# Calculated volume per atom and lattice parameter c of crystals with the wurtzite structure

What follows is a table of 7 crystals with the wurtzite structure together with their volume per atom and lattice parameter c. The values are not measured but calculated, using vdW-DF-C09 as implemented in SIESTA.

| crystal | volume per atom (Å³) | c (Å) |
|---|---|---|
| BiSe | 30.95 | 9.8372 |
| InSb | 35.32 | 7.6209 |
| GaSb | 29.34 | 7.1711 |
| InAs | 28.86 | 7.1184 |
| InP | 26.04 | 6.8772 |
| InN | 15.99 | 5.7784 |
| AlN | 10.60 | 5.0132 |

Comparing the lattice parameter c with the volume per atom, one finds that the two mostly rise together, a larger lattice parameter c going with a larger volume per atom in most of the table. Compare BiSe and InSb. Although the lattice parameter c of BiSe is larger (9.8372 Å against 7.6209 Å), its volume per atom (30.95 Å³) is smaller than the 35.32 Å³ of InSb.